### Screening point defects in crystals that contain indium by defect formation energy, outward shift of the neighbours and maximum shift of a host atom

This screening covered 19 point defects in crystals that contain indium. Their defect formation energy, outward shift of the neighbours and maximum shift of a host atom were computed with SevenNet-l3i5+D3(BJ) in SevenNet and are collected in the table.

```
crystal,crystal structure,defect,defect formation energy (eV),mean outward shift of neighbours (Å),max. shift of a host atom (Å)
In3As2P,P3m1,"P-on-As antisite (site 1 of 2), cell of 24 atoms",-0.059,-0.060,0.1
InAgSe2,P-4m2,"Ag-on-In antisite, cell of 32 atoms",2.219,-0.018,0.1
AlInO3,R3c,"In vacancy, cell of 39 atoms",7.809,0.128,0.1
ScInN2,P4/mmm,"Sc vacancy, cell of 31 atoms",7.325,0.139,0.2
ZnIn2S4,R3m,"Zn vacancy, cell of 27 atoms",4.021,-0.108,0.2
AlInCu2O4,P-3m1,"In vacancy, cell of 31 atoms",5.265,0.042,0.2
InAlN2,I-42d,"Al-on-In antisite, cell of 32 atoms",-2.452,-0.193,0.2
AlGaIn2N4,P3m1,"Ga vacancy, cell of 31 atoms",7.648,0.152,0.2
ScAlIn2O6,R3,"In-on-Al antisite, cell of 40 atoms",3.983,0.176,0.2
YSc3In2N6,Pmm2,"Sc vacancy (site 3 of 3), cell of 23 atoms",7.526,0.190,0.2
Ga3InSe4,P3m1,"Se vacancy (site 4 of 4), cell of 31 atoms",1.530,-0.272,0.3
AlGaIn2Sb4,Cm,"Al vacancy, cell of 31 atoms",0.961,-0.307,0.4
Ga4In2SbAs5,P3m1,"In vacancy (next to 4 As), cell of 35 atoms",1.481,-0.449,0.5
Al6GaInN8,Pm,"N vacancy (site 4 of 8), cell of 31 atoms",4.361,-0.067,0.6
In2Si2O7,C2/m,"O vacancy (site 1 of 3), cell of 32 atoms",5.176,0.019,0.6
ScInAu2O4,P-3m1,"O vacancy (next to 1 Au and 3 Sc), cell of 31 atoms",3.833,-0.162,0.7
InHO2,Pmn2_1,"O vacancy (site 2 of 2), cell of 31 atoms",4.409,0.077,0.7
GaInCu2O4,Pmma,"O vacancy (next to 1 Cu, 2 Ga and 1 In), cell of 31 atoms",3.774,-0.073,0.9
Ga2In2SeS3,P3m1,"Ga vacancy (site 2 of 2), cell of 31 atoms",2.139,-0.539,1.2
```

On the whole, the higher the defect formation energy, the larger the outward shift of the neighbours. The trend has exceptions. The In vacancy in AlInCu2O4 has a higher defect formation energy than the In-on-Al antisite in ScAlIn2O6 (5.265 eV against 3.983 eV), yet its outward shift of the neighbours, 0.042 Å, is smaller than that of the In-on-Al antisite in ScAlIn2O6, 0.176 Å.

Each defect is neutral, and its energy is for atoms exchanged with the pure elements.